### Computed values: surface energy and mean nearest-neighbour distance of films that contain tungsten

The table below lists the surface energy and mean nearest-neighbour distance of 11 films that contain tungsten, all calculated with EAM in LAMMPS.

```
crystal	crystal structure	film	surface energy (J/m²)	mean nearest-neighbour distance (Å)
AuW(110)	CsCl type	18.1 Å	1.14	2.7876
TiW(010)	Cmmm	6.8 Å	1.93	2.7551
TaW2(001)	Fmmm	20.3 Å	2.52	2.7548
AgW2(11-20)	CdI2 type	9.3 Å	1.71	2.7440
TaWMo(110)	I4mm	11.2 Å	2.23	2.7337
TaW6(010)	Fmmm	9.0 Å	2.47	2.7309
TaW2Mo2(010)	Fmm2	6.8 Å	2.29	2.7290
WMo2(11-20)	P-3m1	11.2 Å	2.31	2.7128
ReW2(001)	Fmmm	19.9 Å	2.50	2.6780
W2Mo5(100)	C2/m	4.7 Å	3.18	2.6184
ReW3(0001)	R-3m	3.6 Å	3.07	2.5829
```

Next, compare mean nearest-neighbour distance and surface energy. In this table, a larger mean nearest-neighbour distance usually goes along with a lower surface energy. Not every pair follows it. Compare TaW2(001) and TaW2Mo2(010): the mean nearest-neighbour distance of TaW2(001) is 2.7548 Å, that of TaW2Mo2(010) is 2.7290 Å, but for the surface energy we find 2.52 J/m² for TaW2(001) and 2.29 J/m² for TaW2Mo2(010), so the surface energy of TaW2(001) is higher. Among these crystals, W2Mo5(100) has the highest surface energy (3.18 J/m²). The lowest value, 1.14 J/m², is found for AuW(110).